For 7 arsenic vacancies, the outward shift of the neighbours, maximum gap near the Fermi level and maximum shift of a host atom were computed with r2SCAN in VASP, and the results appear in the table.

```
crystal     crystal structure                                                      defect  mean outward shift of neighbours (Å)  max. gap near the Fermi level (eV)  max. shift of a host atom (Å)
ScAsO4               I4_1/amd                                As vacancy, cell of 35 atoms                                 -0.46                               1.486                            1.7
AlAs                 wurtzite                                As vacancy, cell of 47 atoms                                 -0.22                               1.067                            0.3
AlIn4As4P                  Cm                  As vacancy (site 4 of 4), cell of 29 atoms                                 -0.20                               0.601                            0.7
In2AsP                   P3m1                                As vacancy, cell of 35 atoms                                 -0.21                               0.519                            0.4
Al2AsP                  P-4m2                                As vacancy, cell of 31 atoms                                 -0.24                               0.451                            0.3
Al4GaInAs6               C222  As vacancy (next to 2 Al, 1 Ga and 1 In), cell of 23 atoms                                 -0.15                               0.437                            1.0
GaB2As3                  Imm2                  As vacancy (3-fold site), cell of 29 atoms                                  0.03                               0.205                            2.5
```

Among these crystals, the As vacancy in ScAsO4 had the largest maximum gap near the Fermi level, at 1.486 eV, and the As vacancy in GaB2As3 the smallest, at 0.205 eV. Where the outward shift of the neighbours was larger, the maximum gap near the Fermi level was usually smaller. The tendency did not hold for the As vacancy in AlIn4As4P and the As vacancy in Al2AsP. Although the As vacancy in AlIn4As4P had the larger outward shift of the neighbours, -0.20 Å against -0.24 Å, its maximum gap near the Fermi level was larger (0.601 eV against 0.451 eV).